Calculations with r2SCAN in the unnamed code supply the band gap, maximum atomic spin moment and lattice parameter a of 13 crystals with the spinel structure, which the following table sets side by side. One column, the mean atomic mass, stands apart: the formula determines it, not the calculations.

| crystal | mean atomic mass (u) | band gap (eV) | max. spin moment of an atom (μB) | a (Å) |
|---|---|---|---|---|
| In2NiO4 | 50.3 | 0.0 | 1.6 | 8.91 |
| MnIn2O4 | 49.8 | 1.0 | 4.1 | 9.03 |
| Cr2CdS4 | 49.2 | 1.3 | 2.8 | 10.28 |
| Cu2SnO4 | 44.3 | 0.0 | 0.7 | 8.58 |
| ZnCr2S4 | 42.5 | 0.9 | 2.8 | 10.00 |
| MnCr2S4 | 41.0 | 1.1 | 4.2 | 10.13 |
| Ga2CuO4 | 38.1 | 0.0 | 0.6 | 8.32 |
| GeFe2O4 | 35.5 | 0.0 | 3.5 | 8.38 |
| CoNi2O4 | 34.3 | 0.0 | 2.2 | 8.15 |
| Fe2CoO4 | 33.5 | 0.5 | 3.9 | 8.45 |
| ZnCr2O4 | 33.3 | 2.1 | 2.5 | 8.33 |
| V2CoO4 | 32.1 | 0.0 | 2.5 | 8.39 |
| AlNi2O4 | 29.8 | 0.0 | 1.3 | 8.09 |

Crystals with a larger lattice parameter a mostly have a higher mean atomic mass as well. The trend does not hold for MnCr2S4 and In2NiO4. The lattice parameter a of MnCr2S4 (10.13 Å) exceeds that of In2NiO4 (8.91 Å), while the mean atomic mass of MnCr2S4 (41.0 u) is lower than the 50.3 u of In2NiO4.

Split the table in two: 3 crystals contain sulfur and average a lattice parameter a of 10.14 Å, and the remaining ones average 8.46 Å. The largest lattice parameter a belongs to Cr2CdS4 (10.28 Å) and the smallest to AlNi2O4 (8.09 Å).